The table lists electron mean free path at 300 K and formation energy for 13 crystals of space group P-62m, calculated with r2SCAN in the unnamed code. Some of these crystals exist only on paper, and calculations of this kind cannot show whether all of them can be made.

```
crystal      electron mean free path at 300 K (nm)  formation energy (eV/atom)
Ni2Si                                        12.55                       -0.53
Cu2Ge                                         8.29                        0.12
Ti6Si2Ge                                      5.74                       -0.70
Ni2Ge                                         9.89                       -0.25
ScNiGe                                        5.95                       -0.81
Al2Pd                                         8.72                       -0.60
Zr3Al3Ag2Pd                                   5.74                       -0.48
Zr3Ti3SiGe2                                   5.74                       -0.86
Cu2Si                                        11.30                        0.03
Ti2Ge                                         6.75                       -0.68
Sc3Al3Ga2Pt                                  12.73                       -0.94
Zr3Al3Cu2Rh                                   3.41                       -0.65
Ta2VN3                                       16.13                       -1.31
```

Within this set, formation energy does not follow electron mean free path at 300 K in any clear way. Of the crystals listed, 3 contain zirconium. Their mean electron mean free path at 300 K is 4.96 nm, against 9.80 nm for the others. Ta2VN3 has the longest electron mean free path at 300 K, at 16.13 nm. Zr3Al3Cu2Rh has the shortest, at 3.41 nm.